Each row is one of 12 point defects in crystals that contain vanadium. The columns give the change in volume per atom and distance to the site's neighbours. These were calculated in UPET with PET-MAD-S 1.6.

```
crystal  crystal structure                                           defect  change in volume (%)  mean distance to neighbours (Å)
V2H               I4_1/amd                                         12.5% Ni                 −2.81                           1.7351
ZrV2           cubic Laves                       Mo-doped, cell of 24 atoms                 −2.25                           2.9981
Ta5VC6               P-3m1                                            20% W                 −1.19                           2.1938
Ta2V3Mn               R-3m                                           25% Ti                 −0.51                           2.9388
TaVC2               P4/mmm                        N-doped, cell of 32 atoms                 −0.15                           2.2218
TaVN2                  P-6                                         11.1% Nb                  0.02                           2.1708
VAlFe2                Immm  6.25% Zn, +2% biaxial strain in the (110) plane                  0.51                           2.5475
V2N                  P-31m                        C-doped, cell of 27 atoms                  0.54                           1.9954
V3Si                 Pm-3n                       Ga-doped, cell of 32 atoms                  0.63                           2.6612
V2CN                P4/mmm                                            25% B                  1.01                           2.0976
VRuN                 I-4m2                        O-doped, cell of 30 atoms                  1.02                           2.1411
VWN2                  Pmm2                                           25% Sn                  3.56                           2.2904
```

There is no clear link between the distance to the site's neighbours and the change in volume per atom here. Among the crystals, 5 contain nitrogen. On average, their change in volume per atom is 1.23 %. The remaining crystals average −0.82 %.